# Computed band gap and electron affinity of films with (11-20) faces that contain oxygen

Each row is one of 8 films with (11-20) faces that contain oxygen, and the columns give the band gap and electron affinity. The numbers are calculated, using PBE+D3(BJ) as implemented in VASP. The geometry of each crystal comes from an earlier relaxation with PBE.

| crystal | crystal structure | film | band gap (eV) | electron affinity (eV) |
|---|---|---|---|---|
| ZnAlInO4(11-20) | R3m | 8.2 Å | 1.6 | 4.42 |
| MgZnO2(11-20) | R-3m | 6.1 Å | 1.0 | 3.89 |
| MgZn2O3(11-20) | P3m1 | 4.9 Å | 1.9 | 3.75 |
| Al2O3(11-20) | R-3c | 7.2 Å | 3.2 | 3.74 |
| AlBiO3(11-20) | R3c | 8.1 Å | 2.8 | 2.43 |
| RbLuSO(11-20) | R3m | 5.5 Å | 2.0 | 2.22 |
| Cs2O(11-20) | R-3m | 8.5 Å | 0.6 | 1.43 |
| RbLaO2(11-20) | R-3m | 7.5 Å | 2.1 | 1.15 |

If you scan the electron affinity column, the top value belongs to ZnAlInO4(11-20) with 4.42 eV and the bottom value to RbLaO2(11-20) with 1.15 eV. In this table there is no clear connection between the electron affinity and the band gap. MgZn2O3(11-20) and Al2O3(11-20) have nearly the same electron affinity, 3.75 eV and 3.74 eV, but their band gap differs clearly: 1.9 eV against 3.2 eV.